The table holds band gap and volume per atom for 10 crystals of space group R3. The values come from PBE calculations run in the unnamed code.

```
crystal,band gap (eV),volume per atom (Å³)
Al2In7Ni6,0.000,17.4
Al3GaIn4Se12,0.000,23.9
Al3GaIn4S12,0.948,20.1
Na2TaNbS6,0.958,21.9
Cd2SiSnO6,1.478,12.1
AlGa5N6,2.081,11.6
Al3GaIn4O12,2.160,10.8
KLiNb2O6,2.675,13.1
Li7NbO6,3.755,9.4
Li7TaO6,4.442,9.4
```

On the whole, as volume per atom rises, band gap falls, with some departures. The tendency fails for Na2TaNbS6 and Al2In7Ni6. Although Na2TaNbS6 has the larger volume per atom (21.9 Å³ against 17.4 Å³), its band gap is larger (0.958 eV against 0.000 eV). For the 5 crystals that contain oxygen, the mean volume per atom is 11.0 Å³, against 19.0 Å³ for the others. With PBE, calculated band gaps tend to fall below measured values. Densities from PBE are usually slightly too low, because its volumes are slightly larger than measured.